r2SCAN calculations in GPAW give the band gaps of the 18 crystals that contain oxygen listed here. The crystal structures come from an earlier relaxation with rev-vdW-DF2. The mean atomic mass follows directly from each formula.

```
crystal   structure  band gap (eV)  mean atomic mass (u)
WSiSb2O8         Pm          2.233                  48.6
MgSn3O4        Amm2          1.265                  55.6
HfSnO3          R-3          2.587                  69.0
SnPbO3         P4mm          1.821                  74.8
CuSnO2         P4mm          0.000                  53.6
SnO          Pmn2_1          1.715                  67.4
WMoO6          Amm2          0.397                  47.0
Ni2SI2O        Pmm2          0.000                  69.9
SnPbCO         P3m1          0.000                  88.5
SnPbO2         P4mm          0.904                  89.5
Co2OF2         C2/m          0.417                  34.4
GePbO2       P4/nmm          1.722                  78.0
MoO3           Pnma          2.029                  36.0
GaCuO2       Cmc2_1          0.000                  41.3
CuO       rock salt          0.000                  39.8
GeSn3O4          Cm          1.669                  61.6
CdPbO2         P4mm          1.720                  87.9
PbTiO3         P4mm          2.061                  60.6
```

The mean atomic mass hardly differs between SnPbCO (88.5 u) and CdPbO2 (87.9 u), while the band gap does (0.000 eV against 1.720 eV). Across this table, band gap and mean atomic mass are not clearly related. For the 3 crystals that contain copper, the mean band gap is 0.000 eV. For the rest it is 1.369 eV.